A comparison of minimum direct gap and effective electron mass across crystals that contain oxygen

Calculations with r2SCAN, performed in GPAW, provide the minimum direct gap and effective electron mass of the 10 crystals that contain oxygen gathered in the following table. The mean atomic mass simply reflects the formula of each crystal and is not a calculated result.

| crystal | mean atomic mass (u) | minimum direct gap (eV) | electron mass (mₑ) |
|---|---|---|---|
| CsCa4AsO3 (P-6m2) | 46.24 | 2.23 | 0.4 |
| MnCO3 (R-3c) | 22.99 | 3.33 | 1.3 |
| V2O5 (Pmmn) | 25.98 | 2.35 | 2.8 |
| BaSr2Zr3O9 (P-3m1) | 48.68 | 4.06 | 0.5 |
| KHf2InO6 (P4/mmm) | 60.69 | 0.84 | 0.4 |
| TiO2 (Pbca) | 26.62 | 2.69 | 1.4 |
| MgCdSnO3 (Pmm2) | 50.57 | 1.14 | 0.4 |
| Ca2OF2 (Cmmm) | 26.83 | 3.81 | 0.6 |
| KBaZrNbO6 (F-43m) | 45.66 | 2.77 | 0.5 |
| Ba2MgWO6 (Fm-3m) | 57.88 | 3.41 | 1.2 |

On the whole, the mean atomic mass is lower where the effective electron mass is larger, although the trend is not strict. An example of an exception is provided by Ba2MgWO6 and CsCa4AsO3. The effective electron mass is larger for Ba2MgWO6 (1.2 mₑ) than for CsCa4AsO3 (0.4 mₑ), but the mean atomic mass is higher for Ba2MgWO6, at 57.88 u against 46.24 u. The calculations leave open whether all of these crystals can be made. Several exist, so far, only on paper.